Table of mean nearest-neighbour distance, band gap and formation energy for crystals of three elements

The table lists the calculated mean nearest-neighbour distance, band gap and formation energy of 10 crystals of three elements, obtained with PBEsol+D3 in SIESTA. Unlike the other columns, the mean atomic mass follows directly from the formula.

| crystal | structure | mean nearest-neighbour distance (Å) | band gap (eV) | formation energy (eV/atom) | mean atomic mass (u) |
|---|---|---|---|---|---|
| GaInSb2 | F-43m | 2.7046 | 0.000 | -0.0780 | 107.0 |
| Cd5Te4Se | I-4 | 2.7051 | 0.776 | -0.3112 | 115.1 |
| Bi2Te2Se | R-3m | 3.0567 | 0.000 | -0.3119 | 150.4 |
| AlGa3P4 | P-4m2 | 2.3590 | 1.474 | -0.4393 | 45.0 |
| Al2CS | P3m1 | 2.0379 | 1.497 | -0.5384 | 24.5 |
| Cd6Se5S | P31m | 2.5673 | 0.854 | -0.5607 | 91.8 |
| AlTlSe2 | I4/mcm | 2.6188 | 0.347 | -0.7690 | 97.3 |
| LiAsBr4 | C2/m | 2.6595 | 1.804 | -1.1728 | 66.9 |
| MgZnO2 | P-3m1 | 2.1059 | 2.132 | -2.2510 | 30.4 |
| CaCO3 | R-3c | 1.5071 | 4.958 | -2.3917 | 20.0 |

In general, the mean atomic mass is lower for crystals whose band gap is larger. Cd5Te4Se runs against this tendency: its band gap is larger than that of GaInSb2 (0.776 eV vs. 0.000 eV), but its mean atomic mass is higher (115.1 u vs. 107.0 u). The mean band gap is 0.494 eV for the 4 crystals that contain selenium and 1.978 eV for the others.